This table covers 7 single layers. Its columns give the ionisation energy and mean nearest-neighbour distance, computed with PBE using the unnamed plane-wave code.

\begin{tabular}{lrr}
\hline
crystal & ionisation energy (eV) & mean nearest-neighbour distance (Å) \\
\hline
HfTiGe2Te8 & 4.64 & 2.7395 \\
Hf4PtTe2S8 & 5.02 & 2.5494 \\
W2Se3S & 5.21 & 2.4805 \\
MoSe2 & 5.32 & 2.5415 \\
PbSO3 & 5.73 & 1.7112 \\
Zr3TiS8 & 6.32 & 2.5046 \\
PtS2 & 6.36 & 2.4020 \\
\hline
\end{tabular}

Now compare the ionisation energy with the mean nearest-neighbour distance. Crystals whose ionisation energy is higher mostly have a smaller mean nearest-neighbour distance. This is a tendency, not a strict rule. Not every pair follows this. For MoSe2, the ionisation energy is 5.32 eV, above the 5.21 eV of W2Se3S. But the mean nearest-neighbour distance of MoSe2 is 2.5415 Å, which is larger than the 2.4805 Å of W2Se3S. HfTiGe2Te8 has the largest mean nearest-neighbour distance here, 2.7395 Å. PbSO3 has the smallest, 1.7112 Å.